Using PBE as implemented in the unnamed plane-wave code, we computed the mean nearest-neighbour distance and formation energy of 10 crystals of space group P4/mmm. The table below summarizes these values. Unlike the other columns, the mean atomic mass comes from the formula rather than from the calculations.

| crystal | mean atomic mass (u) | mean nearest-neighbour distance (Å) | formation energy (eV/atom) |
|---|---|---|---|
| KLaTa2O6 | 63.6 | 2.183 | -2.7613 |
| Sr2LaNbO6 | 50.3 | 2.269 | -2.6809 |
| KYCr2O6 | 32.8 | 2.038 | -2.2374 |
| Ba2MoGeO6 | 53.9 | 2.175 | -2.2230 |
| LiGe2BiO6 | 45.7 | 2.035 | -1.3910 |
| KGdRu2S6 | 59.1 | 2.491 | -0.6438 |
| ZnPd | 85.9 | 2.671 | -0.5582 |
| Y2In8Co | 105.0 | 3.012 | -0.3162 |
| MgZn3P2S | 44.9 | 2.495 | -0.1323 |
| Co2NiRu3 | 80.0 | 2.534 | 0.3040 |

As a rule, though not without exceptions, a higher mean atomic mass goes along with a larger mean nearest-neighbour distance in this set. An exception is KLaTa2O6: its mean atomic mass is higher than that of MgZn3P2S (63.6 u against 44.9 u), yet its mean nearest-neighbour distance is smaller (2.183 Å against 2.495 Å).